### Calculated ionisation energy, energy above the bulk and electron affinity of sheets that contain sulfur

For 16 sheets that contain sulfur we calculated the ionisation energy, energy above the bulk and electron affinity with rev-vdW-DF2, running VASP 6.6.1, and the results are summarised below.

```json
[
  {"crystal": "Pt2SnS6", "form": "single layer", "ionisation energy (eV)": 6.30, "energy above the bulk (J/m²)": 0.280, "electron affinity (eV)": 4.863},
  {"crystal": "Ga2SeS", "form": "single layer", "ionisation energy (eV)": 6.16, "energy above the bulk (J/m²)": 0.251, "electron affinity (eV)": 4.127},
  {"crystal": "Hf2Se3S", "form": "single layer", "ionisation energy (eV)": 5.80, "energy above the bulk (J/m²)": 0.320, "electron affinity (eV)": 5.242},
  {"crystal": "Cu2WS4", "form": "single layer", "ionisation energy (eV)": 5.84, "energy above the bulk (J/m²)": 0.305, "electron affinity (eV)": 4.237},
  {"crystal": "Pt3Se4S2", "form": "single layer", "ionisation energy (eV)": 5.90, "energy above the bulk (J/m²)": 0.381, "electron affinity (eV)": 4.625},
  {"crystal": "GeSnS3", "form": "2 layers", "ionisation energy (eV)": 5.71, "energy above the bulk (J/m²)": 0.368, "electron affinity (eV)": 4.215},
  {"crystal": "W2SeS3", "form": "2 layers", "ionisation energy (eV)": 5.13, "energy above the bulk (J/m²)": 0.382, "electron affinity (eV)": 3.868},
  {"crystal": "Sn2SeS3", "form": "2 layers", "ionisation energy (eV)": 6.31, "energy above the bulk (J/m²)": 0.290, "electron affinity (eV)": 5.502},
  {"crystal": "WS3", "form": "2 layers", "ionisation energy (eV)": 5.93, "energy above the bulk (J/m²)": 0.317, "electron affinity (eV)": 4.938},
  {"crystal": "CrGaS2Br2", "form": "single layer", "ionisation energy (eV)": 6.05, "energy above the bulk (J/m²)": 0.233, "electron affinity (eV)": 5.636},
  {"crystal": "CrSBr", "form": "2 layers", "ionisation energy (eV)": 5.88, "energy above the bulk (J/m²)": 0.244, "electron affinity (eV)": 5.542},
  {"crystal": "PdPt3S8", "form": "single layer", "ionisation energy (eV)": 6.52, "energy above the bulk (J/m²)": 0.309, "electron affinity (eV)": 5.281},
  {"crystal": "W2TeS3", "form": "2 layers", "ionisation energy (eV)": 4.52, "energy above the bulk (J/m²)": 0.397, "electron affinity (eV)": 3.577},
  {"crystal": "ZrSn2S6", "form": "single layer", "ionisation energy (eV)": 6.77, "energy above the bulk (J/m²)": 0.286, "electron affinity (eV)": 5.875},
  {"crystal": "HfS2", "form": "3 layers", "ionisation energy (eV)": 6.49, "energy above the bulk (J/m²)": 0.337, "electron affinity (eV)": 5.389},
  {"crystal": "GeSnS2", "form": "single layer", "ionisation energy (eV)": 5.02, "energy above the bulk (J/m²)": 0.540, "electron affinity (eV)": 4.008}
]
```

The electron affinity generally runs against the energy above the bulk: where one is higher, the other is usually smaller. One exception is HfS2, whose energy above the bulk of 0.337 J/m² is higher than the 0.251 J/m² of Ga2SeS, whilst its electron affinity, 5.389 eV, is larger than 4.127 eV.